The following table gathers the effective hole mass and transverse speed of sound of 7 crystals that contain phosphorus. All values come from calculations with optB88-vdW, carried out in CP2K.

```
crystal    structure  hole mass (mₑ)  transverse speed of sound (km/s)
ZnGeP2         I-42d            0.17                             3.262
AlInAsP         P3m1            0.14                             2.847
Al3As2P        I-4m2            0.28                             3.720
Al3BAs2P2       P3m1            0.28                             3.983
GaAlP2         P-4m2            0.28                             3.979
AlGa2As2P      I-4m2            0.14                             3.215
Al4As3P        P-43m            0.26                             3.642
```

Of the crystals in the table, Al3BAs2P2 has the highest transverse speed of sound, 3.983 km/s, and AlInAsP the lowest, 2.847 km/s. We can see a general tendency here: where the transverse speed of sound is higher, the effective hole mass is mostly larger as well.